# Computed density and volume per atom across crystals that contain sulfur

I run PBE calculations in VASP for 14 crystals that contain sulfur, and the table shows the resulting density and volume per atom.

| crystal | density (g/cm³) | volume per atom (Å³) |
|---|---|---|
| Ta2S (P4/mmm) | 11.0 | 19.8 |
| CdS (Immm) | 5.8 | 20.9 |
| BeCd3S4 (P-3m1) | 5.2 | 18.8 |
| RuS2 (Pa-3) | 6.1 | 15.0 |
| Co2S (P6/mmm) | 6.4 | 12.9 |
| BiS7 (P4/mmm) | 4.4 | 20.2 |
| ZrGa2S2 (P4/mmm) | 3.5 | 27.7 |
| Zn4S (Pm-3m) | 4.7 | 20.9 |
| PbS (Imm2) | 5.4 | 36.7 |
| CdS2 (C2/c) | 4.1 | 23.6 |
| Zn4Se3S (P-4m2) | 4.8 | 22.8 |
| NbTeS4 (I422) | 5.1 | 18.8 |
| BeCd2S3 (P-4m2) | 3.7 | 24.4 |
| Sc2GaS (P-4m2) | 3.1 | 25.7 |

The volume per atom and the density mostly run against each other. A larger volume per atom usually comes with a lower density. PbS and BiS7 go against this: PbS has the larger volume per atom (36.7 Å³ against 20.2 Å³), yet its density is higher, 5.4 g/cm³ against 4.4 g/cm³. PbS has the larger volume per atom, yet it is denser than BiS7. The reason is that its atoms are heavier on average, 119.6 u against 54.2 u, and density is the mean atomic mass divided by the volume per atom. The density ranges from 3.1 g/cm³ for Sc2GaS up to 11.0 g/cm³ for Ta2S.